## Computed minimum direct gaps for a set of crystals of space group R3m

For 15 crystals of space group R3m, the minimum direct gaps were computed with r2SCAN+D3(BJ) using VASP, and the results are collected in the following table. The crystal structures used here had previously been relaxed with PBEsol. The column of mean atomic mass is given for reference and follows from the formula alone.

```
crystal,minimum direct gap (eV),mean atomic mass (u)
CsGeBr3,0.7,89.05
In2AsP,0.6,83.88
BaSnNCl,1.9,76.37
ZnCdSe2,1.2,83.93
Na2Li2TeSe,2.8,44.41
Ga5As4P,1.1,67.93
AlIn4Sb5,0.4,109.51
In5As4P,0.3,90.48
InAlSb2,1.0,96.33
CaSnNCl,2.3,52.06
LaAgNCl,2.8,74.06
Al5As4P,2.6,46.56
GaInCdO4,1.2,51.56
AlIn4P5,1.5,64.11
Zn5Te3Se2,1.1,86.76
```

In general, the mean atomic mass is lower where the minimum direct gap is larger. This does not hold for LaAgNCl compared with GaInCdO4. With a larger minimum direct gap, 2.8 eV versus 1.2 eV, LaAgNCl nonetheless has a higher mean atomic mass, 74.06 u versus 51.56 u. Similarly, the results for BaSnNCl and Ga5As4P do not fit the tendency. With 1.9 eV and 1.1 eV, respectively, the minimum direct gap is larger for BaSnNCl, but the mean atomic mass of BaSnNCl, 76.37 u, is higher than that of Ga5As4P, 67.93 u. Separating the 3 crystals that contain chlorine from the others gives mean minimum direct gaps of 2.3 eV and 1.2 eV, respectively. Descending the group for the exchanged element (Al5As4P 2.6 eV, Ga5As4P 1.1 eV, In5As4P 0.3 eV), each step lowers the minimum direct gap. The calculations do not establish that every crystal listed can be made. Some of them are purely hypothetical.